Calculations with PBE+D4, performed in VASP 6.6.1, provide the band gap, ionisation energy and electron affinity of the 9 films that contain oxygen tabulated below. Structural relaxation had been performed separately, with PBEsol, before the values reported here were computed.

| crystal | crystal structure | film | band gap (eV) | ionisation energy (eV) | electron affinity (eV) |
|---|---|---|---|---|---|
| Si2N2O(110) | Cmc2_1 | 4.7 Å | 3.4 | 6.8 | 3.392 |
| Na2LiN3O6(010) | Imm2 | 10.3 Å | 2.4 | 5.2 | 2.788 |
| Ga2O3(0001) | R-3c | 6.7 Å | 3.1 | 7.2 | 4.035 |
| GaInO3(0001) | R-3 | 4.7 Å | 1.4 | 5.3 | 3.898 |
| Bi2TeO2(101) | I4/mmm | 3.8 Å | 1.0 | 4.5 | 3.577 |
| SiO2(0001) | P3_221 | 5.5 Å | 3.5 | 8.2 | 4.708 |
| Bi2O3(010) | P2_1/c | 16.2 Å | 2.1 | 5.0 | 2.896 |
| Al2O3(001) | C2/m | 10.9 Å | 2.8 | 6.6 | 3.748 |
| MgZnO2(110) | P4/mmm | 6.4 Å | 1.2 | 4.4 | 3.233 |

Of all crystals listed, SiO2(0001) shows the largest band gap (3.5 eV). At the other end of the range stands Bi2TeO2(101), with 1.0 eV. In general, the band gap is larger where the ionisation energy is higher. The trend does not hold for all pairs. The ionisation energy of Ga2O3(0001) is higher than that of Si2N2O(110) (7.2 eV against 6.8 eV), but its band gap is smaller (3.1 eV against 3.4 eV).